Mean nearest-neighbour distance, density of states near the Fermi level and formation energy calculated for crystals that contain germanium

The table gives the mean nearest-neighbour distance, density of states near the Fermi level and formation energy calculated for 16 crystals that contain germanium. The calculations were performed with VASP 6.6.1 at the optPBE-vdW level.

| crystal | structure | mean nearest-neighbour distance (Å) | DOS within 0.2 eV of the Fermi level (states/eV per atom) | formation energy (eV/atom) |
|---|---|---|---|---|
| CdGeN2 | R-3m | 1.8932 | 0.2 | 0.672 |
| Ge3C | P-4m2 | 2.2001 | 0.1 | 0.523 |
| Ru2SiGe3 | P3m1 | 2.4640 | 0.5 | 0.182 |
| IrGe | C2/m | 2.5324 | 0.4 | -0.168 |
| CoGe | C2/m | 2.4032 | 0.6 | -0.173 |
| TiCoSiGe | Pmn2_1 | 2.4251 | 0.6 | -0.339 |
| TiNiSiGe | Pmn2_1 | 2.4319 | 0.4 | -0.342 |
| Ti2VSi4Ge2 | C222 | 2.5788 | 0.4 | -0.343 |
| Ti2MoSi4Ge2 | C222 | 2.5738 | 0.3 | -0.351 |
| Ti2TaSi4Ge2 | C222 | 2.5910 | 0.3 | -0.360 |
| TiPdSiGe | Pmn2_1 | 2.5679 | 0.4 | -0.362 |
| BaCuGe3 | I4mm | 2.7476 | 0.3 | -0.374 |
| Ti2NbSi4Ge2 | C222 | 2.5934 | 0.3 | -0.391 |
| Pt6SiGe2 | P-62m | 2.5065 | 0.2 | -0.397 |
| Pd6SiGe2 | P-62m | 2.5335 | 0.2 | -0.538 |
| Ti6SiGe2 | P-62m | 2.6122 | 0.6 | -0.629 |

In most cases, the formation energy is lower where the mean nearest-neighbour distance is larger. This tendency does not hold for Ti2VSi4Ge2 and Pt6SiGe2. Although Ti2VSi4Ge2 has the larger mean nearest-neighbour distance of the two (2.5788 Å against 2.5065 Å), its formation energy, -0.343 eV/atom, is higher than that of Pt6SiGe2, -0.397 eV/atom. Nearly the same mean nearest-neighbour distance is calculated for Ru2SiGe3 (2.4640 Å) and TiNiSiGe (2.4319 Å), while the values of the formation energy, 0.182 eV/atom and -0.342 eV/atom, are clearly different.